For 8 crystals of space group Pmn2_1 I calculated the minimum optical phonon frequency, maximum zone-centre phonon frequency without LO shift, density and volume per atom with MACE-MPA-0, using MACE, and collected the results in the table below.

| crystal | min. optical phonon at Γ (cm⁻¹) | max. phonon at Γ, no LO shift (cm⁻¹) | density (g/cm³) | volume per atom (Å³) |
|---|---|---|---|---|
| TiSiO4 | 122.6 | 863.56 | 4.16 | 9.314 |
| Si3Ge | 102.3 | 404.38 | 3.09 | 21.079 |
| PdRuSi2 | 98.7 | 370.76 | 7.72 | 14.182 |
| Ti2SiGe | 114.1 | 344.26 | 5.30 | 15.375 |
| Mn2AsP | 132.2 | 332.18 | 6.93 | 12.934 |
| ZrPtSi2 | 50.6 | 314.62 | 9.04 | 15.720 |
| CdTe4S | -39.1 | 271.42 | 5.52 | 32.837 |
| TiCu2Mo | 54.4 | 226.88 | 7.96 | 14.129 |

In this set, TiSiO4 has the highest maximum zone-centre phonon frequency without LO shift, 863.56 cm⁻¹, and TiCu2Mo the lowest, 226.88 cm⁻¹. There is a general tendency for the density to be lower when the maximum zone-centre phonon frequency without LO shift is higher, but it is a tendency, not a strict rule. Compare PdRuSi2 with CdTe4S. Although PdRuSi2 has the higher maximum zone-centre phonon frequency without LO shift, 370.76 cm⁻¹ against 271.42 cm⁻¹, its density of 7.72 g/cm³ is higher than that of CdTe4S, 5.52 g/cm³. The 5 crystals that contain silicon have a mean maximum zone-centre phonon frequency without LO shift of 459.52 cm⁻¹, and the rest have a mean of 276.83 cm⁻¹. The phonon frequencies are listed below. Where a value is negative, it stands for an imaginary frequency, which tells us that the structure is not stable in the form given here.